### Results for crystals that contain tellurium: mean nearest-neighbour distance, density and formation energy

The table lists the mean nearest-neighbour distance, density and formation energy of 9 crystals that contain tellurium. All values were calculated with rev-vdW-DF2 in VASP.

| crystal | structure | mean nearest-neighbour distance (Å) | density (g/cm³) | formation energy (eV/atom) |
|---|---|---|---|---|
| W4Te3Se4S | Pm | 2.560 | 9.141 | -0.400 |
| W2Sn2TeSe7 | P3m1 | 2.673 | 7.519 | -0.167 |
| Mo3SnTe8 | P-6m2 | 2.838 | 7.474 | -0.163 |
| Mo4Te5Se3 | Pm | 2.624 | 7.418 | -0.397 |
| Mo2GePbTe6 | R3 | 2.774 | 6.886 | 0.043 |
| InGe2SbTe5 | P-3m1 | 2.934 | 6.293 | -0.133 |
| NbSnTe2Se2 | P2/m | 2.718 | 6.263 | -0.395 |
| Ge2Sb4Te7Se | Pm | 2.970 | 6.220 | -0.131 |
| Nb4TeS7 | P3m1 | 2.501 | 4.994 | -1.086 |

- Of all crystals in the table, Ge2Sb4Te7Se has the largest mean nearest-neighbour distance, at 2.970 Å. The smallest mean nearest-neighbour distance belongs to Nb4TeS7, at 2.501 Å.
- In most cases, a larger mean nearest-neighbour distance goes with a higher formation energy.
- Compare InGe2SbTe5 with Mo2GePbTe6. The mean nearest-neighbour distance is larger for InGe2SbTe5 (2.934 Å) than for Mo2GePbTe6 (2.774 Å). Still, the formation energy of InGe2SbTe5 is lower, at -0.133 eV/atom against 0.043 eV/atom.